The table below lists the minimum optical phonon frequency, volume per atom and formation energy of 7 crystals that contain cerium, which we calculate with LDA in VASP. The mean atomic mass is given by the formula and is not a calculated result.

| crystal | min. optical phonon at Γ (cm⁻¹) | volume per atom (Å³) | mean atomic mass (u) | formation energy (eV/atom) |
|---|---|---|---|---|
| CeO2 (fluorite) | 295.1 | 12.9 | 57.4 | −3.84 |
| CeO2 (I4_1/amd) | 111.1 | 17.3 | 57.4 | −3.58 |
| CeSeO (half-Heusler) | 74.1 | 19.7 | 78.4 | −1.97 |
| Ce2ZrS6 (P-3m1) | 46.8 | 21.1 | 62.6 | −1.76 |
| Ce2ZrSe6 (P-3m1) | 29.5 | 24.3 | 93.9 | −1.41 |
| CeTeO (half-Heusler) | −127.5 | 23.7 | 94.6 | −1.28 |
| Ce3Ga (Cu3Au type) | 38.4 | 22.4 | 122.5 | −0.20 |

The minimum optical phonon frequency is highest for CeO2 (fluorite), at 295.1 cm⁻¹, and lowest for CeTeO, at −127.5 cm⁻¹. Crystals with a higher minimum optical phonon frequency tend to have a smaller volume per atom, though the relation is not strict. Compared with CeTeO, Ce2ZrSe6 has a higher minimum optical phonon frequency, 29.5 cm⁻¹ against −127.5 cm⁻¹, but a volume per atom that is larger, 24.3 Å³ against 23.7 Å³. Negative entries in the phonon table represent imaginary frequencies. Where such a value appears, the structure is unstable in the form given.